### Elastic constant C44 and lattice parameter a of crystals with the spinel structure from calculation

This table gives the elastic constant C44 and lattice parameter a of 8 crystals with the spinel structure. Every value was computed with PET-OMat-S using UPET 0.3.1.

| crystal | C44 (GPa) | a (Å) |
|---|---|---|
| Ga2CdS4 | 51 | 10.5272 |
| In2CdS4 | 34 | 11.0214 |
| Al2CdS4 | 47 | 10.3689 |
| Rb2WO4 | 14 | 10.5385 |
| K2WO4 | 13 | 10.1484 |
| MgAl2O4 | 140 | 8.1717 |
| Ag2WO4 | 9 | 9.5205 |
| AlRu2O4 | 11 | 8.4418 |

Sorted by lattice parameter a, the crystals fall in no recognizable order of elastic constant C44. Values of elastic constant C44 range from 9 GPa for Ag2WO4 up to 140 GPa for MgAl2O4.